Films that contain copper: density of states near the Fermi level and work function

The table lists the density of states near the Fermi level and work function of 8 films that contain copper. All values were calculated with RPBE in GPAW 26.7.0. Geometry relaxation was done separately, using PBE.

| crystal | crystal structure | film | DOS within 0.2 eV of the Fermi level (states/eV per atom) | work function (eV) |
|---|---|---|---|---|
| CuF2(001) | P2_1/c | 9.4 Å | 0.805 | 7.105 |
| Cu2Pt(110) | Immm | 10.9 Å | 0.414 | 4.935 |
| CuO(101) | P4_2/mmc | 7.7 Å | 0.698 | 4.788 |
| Al3CuPt(11-20) | P3m1 | 8.5 Å | 0.293 | 4.542 |
| GaCoCuAs(010) | Pmn2_1 | 11.5 Å | 0.628 | 4.326 |
| Co2Cu(001) | C2/m | 11.3 Å | 0.949 | 4.314 |
| ZnCu4(110) | I4/m | 8.2 Å | 0.322 | 4.084 |
| Co5Cu2(001) | – | 12 Å, Cu at the surface | 1.020 | 3.940 |

- No clear trend links the work function to the density of states near the Fermi level here.
- The work function is largest for CuF2(001) and smallest for Co5Cu2(001). The two values are 7.105 eV and 3.940 eV.
- Among the 3 crystals that contain cobalt, the mean work function is 4.193 eV. Among the others it is 5.091 eV.